### Table of tin-doped crystals with substitution energy and distance to the site's neighbours

The numbers below are calculated, not measured: substitution energy and distance to the site's neighbours for 13 tin-doped crystals, obtained with PBEsol in VASP 6.6.1.

```
crystal,crystal structure,defect,substitution energy (eV),mean distance to neighbours (Å)
In2Ge2O7,Fd-3m,"Sn-doped, cell of 44 atoms",1.07,2.1319
Zr2TaC2N,I4/mmm,"Sn-doped, cell of 30 atoms",5.61,2.3072
GaP,zinc blende,"Sn-doped, cell of 32 atoms",2.10,2.5376
V3Al3N8,R3,"Sn-doped, cell of 28 atoms",3.03,2.0391
Ti4Sb3,I-43d,"Sn-doped, cell of 28 atoms",0.34,2.8211
B6AsP2N3,Cm,"Sn-doped, cell of 24 atoms",4.91,2.1086
TiNbAlC,P-6m2,"Sn-doped, cell of 32 atoms",0.10,2.9792
Ti3CN2,P-3m1,"Sn-doped, cell of 24 atoms",6.52,2.1942
Sc5InN6,P2/m,"Sn-doped, cell of 24 atoms",5.00,2.2374
Ga2Au,antifluorite,"Sn-doped, cell of 24 atoms",0.20,2.7207
LiBeAs,P4/nmm,"Sn-doped, cell of 24 atoms",1.73,2.4950
WP2,Cmc2_1,"Sn-doped, cell of 36 atoms",2.05,2.4028
GaIn2Sb2As,Pmn2_1,"Sn-doped, cell of 24 atoms",0.97,2.7275
```

The highest substitution energy in the table belongs to Sn-doped Ti3CN2 (6.52 eV). The lowest belongs to Sn-doped TiNbAlC (0.10 eV). Looking down the columns, crystals with a higher substitution energy usually show a smaller distance to the site's neighbours. Sn-doped Zr2TaC2N and Sn-doped In2Ge2O7 go against the trend. The substitution energy is higher for Sn-doped Zr2TaC2N (5.61 eV versus 1.07 eV), but the distance to the site's neighbours of Sn-doped Zr2TaC2N (2.3072 Å) is larger than that of Sn-doped In2Ge2O7 (2.1319 Å). We see the same kind of exception with Sn-doped Ti3CN2 and Sn-doped V3Al3N8. Although the substitution energy of Sn-doped Ti3CN2 is higher (6.52 eV against 3.03 eV), its distance to the site's neighbours is larger: 2.1942 Å for Sn-doped Ti3CN2 versus 2.0391 Å for Sn-doped V3Al3N8. If you take the 5 entries that contain nitrogen, their substitution energy averages 5.01 eV. For the others the average is 1.07 eV.

For clarity: the defects carry no charge, and the energies assume atoms are exchanged with the pure elements.